A look at density of states near the Fermi level, elastic constant C33 and elastic constant C11 in crystals of space group P4/mmm that contain ruthenium

Here are 6 crystals of space group P4/mmm that contain ruthenium, with their density of states near the Fermi level, elastic constant C33 and elastic constant C11 as calculated with PBE using CP2K 2026.2.

| crystal | DOS within 0.2 eV of the Fermi level (states/eV per atom) | C33 (GPa) | C11 (GPa) |
|---|---|---|---|
| PdRu | 1.56 | 325.7 | 381.58 |
| Al2CuRu | 0.30 | 224.2 | 244.92 |
| CoRuSi2 | 0.49 | 403.5 | 355.06 |
| TiNbRu2 | 0.80 | 309.9 | 351.32 |
| TaCo2Ru | 1.05 | 375.0 | 367.94 |
| Al2NiRu | 0.36 | 310.1 | 280.87 |

Looking at density of states near the Fermi level alone, PdRu leads with 1.56 states/eV per atom, and Al2CuRu trails with 0.30 states/eV per atom. As a rule, elastic constant C11 and density of states near the Fermi level rise together in this table. Not every pair fits. With an elastic constant C11 of 355.06 GPa, CoRuSi2 is ahead of TiNbRu2 at 351.32 GPa, but its density of states near the Fermi level of 0.49 states/eV per atom is lower than the 0.80 states/eV per atom of TiNbRu2.